### Table of band gaps for crystals of space group I4_1/amd

The table lists 11 crystals of space group I4_1/amd together with their band gaps, calculated with LDA in GPAW 26.7.0. The geometries on which these values rest were obtained by relaxation with PBE. No calculation enters the mean atomic mass, which is given by the formula of each crystal.

| crystal | mean atomic mass (u) | band gap (eV) |
|---|---|---|
| CaCu2O2 | 39.8 | 1.6 |
| TiO2 | 26.6 | 2.0 |
| NbW | 138.4 | 0.0 |
| ZnHgF4 | 57.0 | 1.4 |
| NiPt | 126.9 | 0.0 |
| ZnCdF4 | 42.3 | 2.6 |
| CaMnSe2 | 63.2 | 0.6 |
| HfSiO4 | 45.1 | 5.0 |
| SiO2 | 20.0 | 5.8 |
| MgZnF4 | 27.6 | 4.1 |
| SrCu2O2 | 49.3 | 1.7 |

A mean band gap of 3.2 eV is found for the 5 crystals that contain oxygen, and one of 1.4 eV for the rest. A higher mean atomic mass goes, as a rule, with a smaller band gap. A counterexample is provided by HfSiO4 and TiO2. The mean atomic mass is 45.1 u for HfSiO4 and 26.6 u for TiO2, so that of HfSiO4 is higher. The band gap is 5.0 eV for HfSiO4 and 2.0 eV for TiO2, so that of HfSiO4 is larger.